**Maximum atomic spin moment, formation energy and volume per atom of crystals that contain oxygen**

The following table contains maximum atomic spin moment, formation energy and volume per atom for 14 crystals that contain oxygen. The values were calculated with VASP 6.6.1 at the PBE+U level.

| crystal | max. spin moment of an atom (μB) | formation energy (eV/atom) | volume per atom (Å³) |
|---|---|---|---|
| Cs3V2O2F7 (C2/c) | 1.06 | -3.02 | 19.88 |
| SrMnCr4O8 (Imm2) | 4.67 | -2.21 | 13.41 |
| V3AlCu3O8 (C2/m) | 2.02 | -1.66 | 13.79 |
| Ba3NiOs2O9 (P6_3/mmc) | 1.82 | -2.23 | 13.86 |
| Li2CrO3 (C2/c) | 2.10 | -2.26 | 10.33 |
| V2MnO6 (C2/c) | 4.57 | -2.33 | 14.97 |
| Tl3Ni2O4 (Fddd) | 1.78 | -0.77 | 16.42 |
| CaNi2SiO6 (Cc) | 1.97 | -2.10 | 11.38 |
| SrMn3Pt4O12 (Im-3) | 4.41 | -1.48 | 11.69 |
| CaTi4Ni3O12 (Im-3) | 1.78 | -2.79 | 10.47 |
| MgFeGeO4 (Pnma) | 3.75 | -2.28 | 11.68 |
| MnCdCoO4 (Pmmn) | 3.25 | -1.54 | 12.04 |
| Co2Te3O8 (C2/c) | 2.72 | -1.49 | 15.17 |
| Gd3VPbO8 (Cmcm) | 6.84 | -3.16 | 15.10 |

For these crystals, the maximum atomic spin moment cannot be judged from the volume per atom, as no clear trend is seen.